We calculated the Fermi velocity, product of resistivity and mean free path and Drude plasma energy of 8 crystals of the CsCl type with WC, using FLEUR MaX-R8.1, and collect the results in the table below. Prior to these calculations, the crystal structures were relaxed with PBEsol. Unlike the other columns, the mean atomic mass does not result from the calculations and is obtained from the formula alone.

\begin{tabular}{lrrrr}
\hline
crystal & mean Fermi velocity (×10⁵ m/s) & resistivity × mean free path (×10⁻¹⁶ Ω m²) & Drude plasma energy (eV) & mean atomic mass (u) \\
\hline
LaHg & 3.5 & 10.0 & 4.88 & 169.75 \\
YAu & 6.0 & 11.7 & 5.40 & 142.94 \\
ZnAu & 15.2 & 8.2 & 9.49 & 131.18 \\
CdAg & 14.6 & 8.9 & 9.25 & 110.14 \\
GaRu & 4.8 & 5.7 & 7.55 & 85.40 \\
CuPd & 3.7 & 8.6 & 5.97 & 84.98 \\
LaMg & 3.7 & 14.4 & 3.82 & 81.61 \\
AlRu & 5.7 & 5.6 & 7.85 & 64.03 \\
\hline
\end{tabular}

A higher Drude plasma energy is, for most of the crystals, accompanied by a higher Fermi velocity. For GaRu and YAu the trend is reversed: GaRu has the higher Drude plasma energy of the two (7.55 eV against 5.40 eV), while its Fermi velocity is lower (4.8 ×10⁵ m/s against 6.0 ×10⁵ m/s). The Fermi velocity ranges from 3.5 ×10⁵ m/s for LaHg to 15.2 ×10⁵ m/s for ZnAu.